### Mean nearest-neighbour distance, density and minimum direct gap of crystals that contain cadmium

In the table below, 7 crystals that contain cadmium are listed together with their mean nearest-neighbour distance, density and minimum direct gap, which were calculated with PBE using VASP.

```
crystal     structure  mean nearest-neighbour distance (Å)  density (g/cm³)  minimum direct gap (eV)
Cd2P2O7          C2/m                               1.6754            4.629                    3.351
Mg2CdO3         I-4m2                               2.0354            4.233                    1.501
CdSnSe2          P3m1                               2.7410            4.753                    1.374
Cd4TeSe2S          Cm                               2.6537            5.243                    0.408
Cd5Te3Se2         R3m                               2.7566            5.447                    0.198
CdHgS2           Pmm2                               2.5791            5.896                    0.187
MgCdHg2Te4       Pmm2                               2.8467            6.031                    0.184
```

MgCdHg2Te4 is found to have the largest mean nearest-neighbour distance in the table (2.8467 Å), while Cd2P2O7 has the smallest (1.6754 Å). As a rule, the crystals with the larger minimum direct gap are those with the smaller mean nearest-neighbour distance. This does not hold for CdSnSe2 and CdHgS2. The minimum direct gap of CdSnSe2 is larger (1.374 eV against 0.187 eV), but its mean nearest-neighbour distance is larger (2.7410 Å against 2.5791 Å).